Computed with r2SCAN (VASP): volume per atom, density and density of states near the Fermi level for 19 crystals that contain germanium. Mean atomic mass comes straight from the formula, not from the calculations.

| crystal | structure | volume per atom (Å³) | density (g/cm³) | DOS within 0.2 eV of the Fermi level (states/eV per atom) | mean atomic mass (u) |
|---|---|---|---|---|---|
| Ge3C | P-4m2 | 16.950 | 5.631 | 0.06 | 57.48 |
| LaGe3 | Cu3Au type | 21.875 | 6.771 | 0.56 | 89.20 |
| V2GeC | P6_3/mmc | 11.750 | 6.590 | 0.60 | 46.63 |
| Ni2Ru2SiGe3 | Pm | 13.858 | 8.470 | 0.31 | 70.69 |
| PtGe2Te3 | Immm | 24.079 | 8.312 | 0.39 | 120.52 |
| NiPd2MoGe2 | P-4m2 | 14.833 | 9.567 | 0.99 | 85.46 |
| ScAlGeO | R-3m | 16.226 | 4.108 | 0.10 | 40.14 |
| Ge2Sn5C3 | R3m | 21.393 | 6.014 | 0.19 | 77.48 |
| SrAg2Ge2 | I4/mmm | 21.511 | 6.926 | 0.29 | 89.72 |
| GePb5C4 | P3m1 | 21.065 | 9.118 | 0.22 | 115.67 |
| CoNiGe4 | R-3m | 14.840 | 7.612 | 0.29 | 68.02 |
| Zr3HfSi2Ge2 | Pm | 18.026 | 7.526 | 0.24 | 81.70 |
| Ge5SnPb4 | I-4 | 31.245 | 6.966 | 0.10 | 131.07 |
| Ni2Pd2SiGe3 | Pm | 14.409 | 8.300 | 0.34 | 72.03 |
| Ga3Ge2 | P4/mbm | 19.306 | 6.069 | 0.45 | 70.89 |
| TiVSi2Ge2 | C2 | 14.169 | 5.864 | 0.34 | 50.04 |
| Cu2Ge | antifluorite | 14.831 | 7.454 | 0.37 | 66.57 |
| Mo2Si3Ge | Amm2 | 13.793 | 6.998 | 0.07 | 58.13 |
| CuGeP2 | I-42d | 18.556 | 4.432 | 0.49 | 49.53 |

Crystals with a larger volume per atom mostly have a higher mean atomic mass too. Compare CuGeP2 and Ni2Pd2SiGe3: the volume per atom of CuGeP2 is larger (18.556 Å³ against 14.409 Å³), while its mean atomic mass is lower (49.53 u against 72.03 u).